### Calculated gap between filled and empty levels and change in volume per atom of point defects in crystals that contain oxygen

Below are 8 point defects in crystals that contain oxygen with their gap between filled and empty levels and change in volume per atom, each calculated with r2SCAN using the unnamed code.

```
crystal   crystal structure                      defect  gap between filled and empty levels (eV)  change in volume (%)
ScTaO4                 P2/c   C-doped, cell of 24 atoms                                     1.401                   2.1
Bi2SeO2              I4/mmm                      25% Ga                                     0.925                  -2.1
MgSiO3                 Cmcm  In-doped, cell of 60 atoms                                     0.000                   3.6
AlGa3O6                  R3                    8.33% Ge                                     0.000                   1.3
YBi2BrO4             P4/mmm   I-doped, cell of 32 atoms                                     1.822                   1.8
ZnCd3O4               P-43m  Li-doped, cell of 32 atoms                                     0.000                  -0.5
ZnAl2O4              spinel  Co-doped, cell of 28 atoms                                     2.456                   0.1
MgRh2O4              spinel  Au-doped, cell of 56 atoms                                     0.000                   1.3
```

No clear pattern connects the changes in volume per atom in this table with the gaps between filled and empty levels.